Calculations with MACE-MPA-0 in MACE 0.3.16 gave the mean nearest-neighbour distance and density of 9 crystals of three elements, which are collected in this table. No calculation was needed for the mean atomic mass, which followed from the formula.

\begin{tabular}{lrrrr}
\hline
crystal & structure & mean nearest-neighbour distance (Å) & mean atomic mass (u) & density (g/cm³) \\
\hline
CrCo2Si & Heusler & 2.4420 & 49.5 & 7.331 \\
Zn2Cd3O5 & R-3m & 2.2672 & 54.8 & 7.482 \\
Co2Ni4Pd & R-3m & 2.4773 & 65.6 & 9.313 \\
Pd5Si3Ge2 & C2/m & 2.4626 & 76.2 & 7.869 \\
MnRuAs & P-62m & 2.5112 & 77.0 & 8.545 \\
Ta3Mo2C5 & Immm & 2.2135 & 79.5 & 12.030 \\
Zn3BeTe4 & Cm & 2.5755 & 89.4 & 5.305 \\
BaCrSb2 & I4/mmm & 3.0894 & 108.2 & 5.786 \\
Hg6PbSe7 & R3m & 2.7404 & 140.3 & 7.189 \\
\hline
\end{tabular}

- Of the crystals in the table, Ta3Mo2C5 had the highest density, at 12.030 g/cm³, and Zn3BeTe4 the lowest, at 5.305 g/cm³.
- Crystals with a larger mean nearest-neighbour distance mostly had a lower density.
- The tendency did not hold for Co2Ni4Pd and Zn2Cd3O5. Co2Ni4Pd had a mean nearest-neighbour distance of 2.4773 Å and a density of 9.313 g/cm³, while Zn2Cd3O5 had 2.2672 Å and 7.482 g/cm³, so the larger mean nearest-neighbour distance came with the higher density.